Crystals that contain indium and their minimum direct gaps

We ran WC calculations in Quantum ESPRESSO 7.5 on 10 crystals that contain indium, and what you see in the table are the resulting minimum direct gaps. One thing to keep in mind: the structures were relaxed beforehand with a different method, PBE. The mean atomic mass isn't something we calculated. It follows directly from the formula.

| crystal | minimum direct gap (eV) | mean atomic mass (u) |
|---|---|---|
| ScInO3 (P6_3/mmc) | 2.11 | 41.55 |
| Sc2GaInO6 (P-3m1) | 1.90 | 37.04 |
| ScGa2InO6 (Cm) | 1.80 | 39.52 |
| InAlN2 (P4/nmm) | 1.54 | 42.45 |
| GaInN2 (P4/nmm) | 0.71 | 53.14 |
| ScInN2 (P4/nmm) | 0.59 | 46.95 |
| GaIn3P4 (P-43m) | 0.47 | 67.26 |
| Al2InSb3 (P3m1) | 0.42 | 89.01 |
| GaInN2 (Pmc2_1) | 0.30 | 53.14 |
| InP (zinc blende) | 0.29 | 72.90 |

Now compare minimum direct gap with mean atomic mass: crystals with a larger minimum direct gap mostly have a lower mean atomic mass. If you compare GaIn3P4 with GaInN2 (Pmc2_1), it goes against the trend. GaIn3P4 has the larger minimum direct gap (0.47 eV against 0.30 eV), and still its mean atomic mass (67.26 u) is higher than that of GaInN2 (Pmc2_1) (53.14 u). The 3 crystals that contain oxygen have a mean minimum direct gap of 1.94 eV, and the rest have one of 0.62 eV.